# Calculated entropy at 298 K and density for crystals of space group Pm-3m that contain fluorine

Calculations with PBEsol in VASP 6.6.1 give the entropy at 298 K and density shown here. The set holds 18 crystals of space group Pm-3m that contain fluorine.

<table>
<tr><th>crystal</th><th>entropy at 298 K (J/(K·mol of atoms))</th><th>density (g/cm³)</th></tr>
<tr><td>HgPb3F8</td><td>36.1</td><td>8.3</td></tr>
<tr><td>CdPb3F8</td><td>34.6</td><td>7.7</td></tr>
<tr><td>SrPb3F8</td><td>34.2</td><td>7.1</td></tr>
<tr><td>Cd3PbF8</td><td>30.2</td><td>6.9</td></tr>
<tr><td>Ba3PbF8</td><td>33.2</td><td>5.7</td></tr>
<tr><td>CaCd3F8</td><td>26.5</td><td>5.6</td></tr>
<tr><td>Sr3PbF8</td><td>29.4</td><td>5.3</td></tr>
<tr><td>Ba3SrF8</td><td>30.8</td><td>4.9</td></tr>
<tr><td>Ca3PbF8</td><td>26.5</td><td>4.7</td></tr>
<tr><td>Cs3RbF4</td><td>45.6</td><td>4.6</td></tr>
<tr><td>BaSr3F8</td><td>28.6</td><td>4.6</td></tr>
<tr><td>CsRb3F4</td><td>42.5</td><td>4.1</td></tr>
<tr><td>Sr3CaF8</td><td>26.4</td><td>4.1</td></tr>
<tr><td>Rb3KF4</td><td>39.1</td><td>3.6</td></tr>
<tr><td>SrCa3F8</td><td>24.3</td><td>3.6</td></tr>
<tr><td>CsK3F4</td><td>39.7</td><td>3.2</td></tr>
<tr><td>KNa3F4</td><td>31.1</td><td>2.6</td></tr>
<tr><td>K4HF3</td><td>31.5</td><td>2.3</td></tr>
</table>

Compare the two ends. HgPb3F8 shows the highest density, 8.3 g/cm³. K4HF3 shows the lowest density, 2.3 g/cm³. Knowing the density of a crystal here does not help predict its entropy at 298 K. Split the table in two. The 7 crystals that contain lead average 6.5 g/cm³ in density, the others 3.9 g/cm³. Replace one element by the next one down its group: Ca3PbF8 4.7 g/cm³, Sr3PbF8 5.3 g/cm³, Ba3PbF8 5.7 g/cm³. Each step raises the density.